Below, 6 films with (110) faces with their band gap, ionisation energy and electron affinity, each value calculated at the LDA level in CP2K. The structures had been relaxed with PBE beforehand.

| crystal | crystal structure | film | band gap (eV) | ionisation energy (eV) | electron affinity (eV) |
|---|---|---|---|---|---|
| K2NaCl3(110) | I4/mmm | 6.2 Å | 4.6 | 6.521 | 1.895 |
| SiC(110) | zinc blende | 4.6 Å, H-capped | 2.7 | 5.235 | 2.566 |
| SiGe(110) | zinc blende | 15.9 Å, H-capped | 0.9 | 4.277 | 3.374 |
| Cs2CaZnBr6(110) | Fm-3m | 15.7 Å | 2.5 | 6.675 | 4.181 |
| InP(110) | – | 8 Å, P at the surface | 1.1 | 5.410 | 4.311 |
| ZrGeTe4(110) | Cmc2_1 | 11.5 Å | 0.4 | 4.945 | 4.510 |

Sorting by electron affinity roughly reverses the order by band gap, with a larger electron affinity usually meaning a smaller band gap. The tendency breaks for Cs2CaZnBr6(110) and SiGe(110). Although the electron affinity of Cs2CaZnBr6(110) (4.181 eV) is larger than that of SiGe(110) (3.374 eV), the band gap of Cs2CaZnBr6(110) (2.5 eV) is larger than that of SiGe(110) (0.9 eV). The largest electron affinity in the table belongs to ZrGeTe4(110) (4.510 eV), the smallest to K2NaCl3(110) (1.895 eV).